The table below lists 11 crystals that contain barium with their net spin moment per atom and density, all of them calculated with PBE in Quantum ESPRESSO 7.5.

```
crystal	net moment per atom (μB)	density (g/cm³)
Ba2TaFeO6 (P4/mmm)	0.4	7.29
Ba2MgIrO6 (Fm-3m)	0.3	7.16
Ba3Ru2O7 (I4/mmm)	0.3	6.81
Ba2LaNi3O7 (Pmmm)	0.2	6.51
Ba2MnCoO6 (P4/mmm)	0.6	6.47
Ba2Mn2BiSb3 (I4mm)	0.0	6.40
Ba2NbFeO6 (Pmm2)	0.4	6.24
BaCoSO (Cmcm)	0.7	5.24
BaSrReSnO6 (P3m1)	0.1	4.96
BaCo2AsPO8 (R3)	0.5	4.74
BaSrCrBiS6 (F-43m)	0.2	4.49
```

Of all the crystals here, the net spin moment per atom is largest for BaCoSO (0.7 μB) and smallest for Ba2Mn2BiSb3 (0.0 μB). In this table the net spin moment per atom and the density don't show any clear relation to each other. If you split the table, the 3 crystals that contain cobalt come to a mean net spin moment per atom of 0.6 μB, and the rest to 0.2 μB.